## On the Poisson's ratio and mean nearest-neighbour distance of crystals of space group Pm-3m that contain iodine

The table below lists the Poisson's ratio and mean nearest-neighbour distance of 12 crystals of space group Pm-3m that contain iodine, as calculated with PBEsol in Quantum ESPRESSO 7.5.

| crystal | Poisson's ratio | mean nearest-neighbour distance (Å) |
|---|---|---|
| RbLi3I4 | 0.2785 | 3.2316 |
| Na4IF3 | 0.2572 | 2.7102 |
| Li4ICl3 | 0.2347 | 2.6703 |
| Na4ICl3 | 0.2623 | 2.9361 |
| Na3IO | 0.2190 | 2.5308 |
| CsNa3I4 | 0.2994 | 3.4501 |
| Cs3NaI4 | 0.3093 | 3.7237 |
| CsRb3I4 | 0.2991 | 3.6971 |
| Rb4ICl3 | 0.2835 | 3.3955 |
| Li4IBr3 | 0.2328 | 2.7783 |
| K4ICl3 | 0.2767 | 3.2373 |
| Rb4IBr3 | 0.2875 | 3.4881 |

A higher Poisson's ratio was usually found in the crystals whose mean nearest-neighbour distance was larger. This tendency did not hold for CsRb3I4 and CsNa3I4. Although CsRb3I4 had the larger mean nearest-neighbour distance (3.6971 Å against 3.4501 Å), its Poisson's ratio of 0.2991 was lower than the 0.2994 of CsNa3I4. No crystal in the table exceeded Cs3NaI4 in mean nearest-neighbour distance (3.7237 Å), and none fell below Na3IO (2.5308 Å). The series Li4ICl3 2.6703 Å, Na4ICl3 2.9361 Å, K4ICl3 3.2373 Å, Rb4ICl3 3.3955 Å differed only in one element, taken from successive rows of the same group, and showed a rise in mean nearest-neighbour distance at each step.